# Electron affinity, ionisation energy and band gap of films with (110) faces

This table holds electron affinity, ionisation energy and band gap for 19 films with (110) faces. The calculations used r2SCAN as implemented in GPAW. The relaxed structures come from PBEsol.

| crystal | crystal structure | film | electron affinity (eV) | ionisation energy (eV) | band gap (eV) |
|---|---|---|---|---|---|
| TiSnSe4(110) | Imma | 7.8 Å | 5.50 | 5.9 | 0.447 |
| TiSnS4(110) | – | 8 Å, S at the surface | 5.46 | 6.3 | 0.854 |
| Cs2PdF6(110) | Fm-3m | 9.5 Å | 5.03 | 7.6 | 2.564 |
| GaCuSe2(110) | I-42d | 5.9 Å | 4.71 | 5.5 | 0.775 |
| Cs2Ga2Br3Cl3(110) | Fmm2 | 11.3 Å | 4.62 | 5.7 | 1.078 |
| AlAs(110) | – | 14 Å, As at the surface | 4.48 | 5.6 | 1.153 |
| AlP(110) | zinc blende | 11.6 Å | 4.45 | 6.0 | 1.562 |
| InCuSe2(110) | I-42d | 10.2 Å | 4.34 | 5.1 | 0.796 |
| GaAs(110) | zinc blende | 10.0 Å | 4.16 | 5.2 | 1.037 |
| Ga2BiSb(110) | – | 9 Å, Sb at the surface | 4.13 | 4.6 | 0.472 |
| GaN(110) | zinc blende | 4.8 Å | 4.13 | 5.8 | 1.679 |
| InAs(110) | zinc blende | 8.6 Å | 3.97 | 5.2 | 1.181 |
| PbTe(110) | rock salt | 9.1 Å | 3.77 | 4.8 | 1.071 |
| GeSn(110) | zinc blende | 6.5 Å, H-capped | 3.52 | 4.8 | 1.236 |
| TiC(110) | zinc blende | 6.7 Å | 3.33 | 3.9 | 0.519 |
| HfC(110) | zinc blende | 3.5 Å | 3.01 | 3.8 | 0.842 |
| RbBr(110) | rock salt | 9.7 Å | 1.22 | 5.8 | 4.556 |
| CsI(110) | CsCl type | 6.4 Å | 1.00 | 5.2 | 4.246 |
| RbH(110) | rock salt | 12.6 Å | 0.46 | 3.3 | 2.849 |

Cs2PdF6(110) has the highest ionisation energy, at 7.6 eV. RbH(110) has the lowest ionisation energy, at 3.3 eV. Crystals with a higher ionisation energy mostly have a larger electron affinity as well. RbBr(110) is an exception. Its ionisation energy is higher than that of InCuSe2(110) (5.8 eV against 5.1 eV), but its electron affinity is smaller (1.22 eV against 4.34 eV). This also happens for CsI(110) and Ga2BiSb(110). CsI(110) has the higher ionisation energy, 5.2 eV compared with 4.6 eV. Still, the electron affinity of CsI(110) is smaller, 1.00 eV compared with 4.13 eV.